Crystals of space group I2_12_12_1 that contain phosphorus and their calculated lattice parameter c and lattice parameter b

Listed below are the calculated lattice parameter c and lattice parameter b of 8 crystals of space group I2_12_12_1 that contain phosphorus. All values come from MACE-MPA-0 calculations carried out in MACE 0.3.16. It should be borne in mind that such calculations do not establish whether every one of these crystals can be made. Some are known only on paper.

| crystal | c (Å) | b (Å) |
|---|---|---|
| ZnSnAsP | 11.658 | 5.8372 |
| CdSiAsP | 10.793 | 5.9021 |
| AlBSbP | 11.069 | 5.3554 |
| ZnSiSbP | 11.463 | 5.7895 |
| ZnSiAsP | 10.703 | 5.5875 |
| MgGeAsP | 10.842 | 5.9796 |
| MgSiAsP | 10.455 | 5.9263 |
| InCuPI | 12.122 | 6.1438 |

The lattice parameter c ranges from 10.455 Å for MgSiAsP to 12.122 Å for InCuPI. In this set of crystals, the lattice parameter b does not follow the lattice parameter c in any recognizable way.